### Numerical experiment: shear modulus and lattice parameter a of crystals of space group P2 that contain oxygen

In this experiment 15 crystals of space group P2 that contain oxygen were calculated with SevenNet-0 in SevenNet 0.13.0, and their shear modulus and lattice parameter a are set out below.

```
crystal     shear modulus (GPa)  a (Å)
HfSiGeSnO8                 90.7  4.536
SiGeSn2O8                  97.4  4.564
Nb2GaInO8                  53.7  4.778
Hf2TiSnO8                  72.8  4.806
Sc2TaNbO8                  60.7  4.850
InCuW2O8                   33.6  4.869
MgCdW2O8                   45.0  4.919
LuScTa2O8                  60.5  4.919
LuScNb2O8                  50.1  4.946
Zr3HfO8                    62.3  4.989
SiCO4                      67.0  5.007
GeCO4                      46.9  5.112
SnCO4                      25.8  5.238
ZrHfTiGeO8                 38.8  5.479
Na6BiSbO8                  36.7  5.647
```

Na6BiSbO8 shows the largest lattice parameter a in the table (5.647 Å), HfSiGeSnO8 the smallest (4.536 Å). Sorting the table by lattice parameter a shows the shear modulus decreasing for the most part. An exception is SiCO4: its lattice parameter a is larger than that of InCuW2O8 (5.007 Å against 4.869 Å), yet its shear modulus is higher (67.0 GPa against 33.6 GPa). Down the group the lattice parameter a rises at each step: SiCO4 5.007 Å, GeCO4 5.112 Å, SnCO4 5.238 Å.

Calculations of this kind do not show whether all of these crystals can be made, and some of them exist only on paper.